LDA calculations in SIESTA 5.4.2 supplied the electron affinity and ionisation energy of the 11 films that contain oxygen in the following table. No relaxation was performed at this stage. The structures had already been relaxed with PBE.

<table>
<tr><th>crystal</th><th>crystal structure</th><th>film</th><th>electron affinity (eV)</th><th>ionisation energy (eV)</th></tr>
<tr><td>SiO2(0001)</td><td>P3_221</td><td>7.4 Å</td><td>5.1</td><td>8.72</td></tr>
<tr><td>AlGaO3(10-11)</td><td>R-3</td><td>16.3 Å</td><td>4.9</td><td>7.30</td></tr>
<tr><td>HfSiO4(110)</td><td>I4_1/amd</td><td>4.7 Å</td><td>4.4</td><td>8.11</td></tr>
<tr><td>Si2N2O(010)</td><td>Cmc2_1</td><td>5.5 Å</td><td>4.2</td><td>6.65</td></tr>
<tr><td>SrMoO4(001)</td><td>I4_1/a</td><td>9.1 Å</td><td>3.7</td><td>7.19</td></tr>
<tr><td>HfNbO4(010)</td><td>Pmmn</td><td>7.2 Å</td><td>3.5</td><td>3.70</td></tr>
<tr><td>ZrSO(001)</td><td>P2_13</td><td>11.5 Å</td><td>3.2</td><td>5.00</td></tr>
<tr><td>MgCO3(110)</td><td>Pnma</td><td>7.0 Å</td><td>3.0</td><td>6.51</td></tr>
<tr><td>HfWO4(100)</td><td>Pmn2_1</td><td>4.5 Å</td><td>2.8</td><td>2.86</td></tr>
<tr><td>Y2O3(010)</td><td>Pbcn</td><td>8.7 Å</td><td>2.8</td><td>5.45</td></tr>
<tr><td>ZrHfO4(110)</td><td>I4_1/a</td><td>7.2 Å</td><td>2.8</td><td>6.24</td></tr>
</table>

On the whole, the electron affinity is larger where the ionisation energy is higher. The tendency fails for ZrHfO4(110) relative to HfNbO4(010): the ionisation energy is higher for ZrHfO4(110) (6.24 eV, as against 3.70 eV), whereas the electron affinity is smaller (2.8 eV, as against 3.5 eV). For AlGaO3(10-11) and SrMoO4(001) the ionisation energy is nearly equal (7.30 eV, 7.19 eV), while the electron affinity differs markedly (4.9 eV, 3.7 eV).